The longitudinal speed of sound, density, Poisson's ratio and Young's modulus given here for 9 crystals that contain nitrogen were obtained by calculation, using SevenNet-l3i5 as implemented in SevenNet.

```
crystal           structure  longitudinal speed of sound (km/s)  density (g/cm³)  Poisson's ratio  Young's modulus (GPa)
TiVN2                P4/mmm                               8.259            5.674            0.360                    230
ScN             zinc blende                               7.895            3.338            0.358                    125
W3PN2                 P-62c                               5.907           14.502            0.350                    315
TiMoN                    C2                               6.819            7.193            0.328                    227
GaIn3N4               P-43m                               5.704            6.536            0.320                    149
Cr2MoN3               P-62c                               8.478            7.540            0.315                    385
Sc4Al3GaIn2N10           Cm                               7.698            5.404            0.310                    231
HfTiN2                 C2/m                               6.765            9.785            0.296                    336
CrMoN2                   Cc                               8.028            7.928            0.293                    386
```

There is a tendency, with some exceptions, for the Poisson's ratio to be lower in crystals where the Young's modulus is higher. Compare TiVN2 with GaIn3N4. Although TiVN2 has the higher Young's modulus (230 GPa, against 149 GPa for GaIn3N4), its Poisson's ratio of 0.360 is higher than the 0.320 of GaIn3N4. The highest Poisson's ratio in the table belongs to TiVN2, at 0.360. The lowest belongs to CrMoN2, at 0.293.